A table of density, volume per atom and density of states near the Fermi level for crystals of two elements

Using GPAW with PBE+D3(BJ), we obtained the density, volume per atom and density of states near the Fermi level of 10 crystals of two elements, listed below. We list the mean atomic mass for reference. It follows from the formula.

<table>
<tr><th>crystal</th><th>density (g/cm³)</th><th>volume per atom (Å³)</th><th>mean atomic mass (u)</th><th>DOS within 0.2 eV of the Fermi level (states/eV per atom)</th></tr>
<tr><td>LaSb (rock salt)</td><td>6.4</td><td>33.72</td><td>130.34</td><td>0.1</td></tr>
<tr><td>SnTe2 (CdI2 type)</td><td>6.9</td><td>30.13</td><td>124.64</td><td>0.5</td></tr>
<tr><td>WAs2 (I4/mmm)</td><td>10.6</td><td>17.38</td><td>111.23</td><td>0.6</td></tr>
<tr><td>SbSe3 (P4/mmm)</td><td>6.3</td><td>23.63</td><td>89.67</td><td>0.6</td></tr>
<tr><td>AlSn (R-3m)</td><td>5.5</td><td>21.97</td><td>72.85</td><td>0.5</td></tr>
<tr><td>FeSe2 (CdI2 type)</td><td>6.6</td><td>17.84</td><td>71.26</td><td>1.0</td></tr>
<tr><td>CuCl2 (P2_1/c)</td><td>3.9</td><td>19.20</td><td>44.82</td><td>0.8</td></tr>
<tr><td>SrAl4 (I4/mmm)</td><td>3.0</td><td>21.59</td><td>39.11</td><td>0.3</td></tr>
<tr><td>SnC3 (Pmm2)</td><td>5.1</td><td>12.67</td><td>38.69</td><td>0.1</td></tr>
<tr><td>SiC (NiAs type)</td><td>4.0</td><td>8.30</td><td>20.05</td><td>0.1</td></tr>
</table>

The density ranges from 3.0 g/cm³ for SrAl4 to 10.6 g/cm³ for WAs2. As a general tendency, the mean atomic mass is higher in crystals whose density is higher. For WAs2 and LaSb the pattern is reversed: WAs2 leads in density (10.6 g/cm³ against 6.4 g/cm³), yet its mean atomic mass is lower (111.23 u against 130.34 u). Although its atoms are heavier, LaSb is the less dense of the two because they take up more room, with a volume per atom of 33.72 Å³ against 17.38 Å³ for WAs2.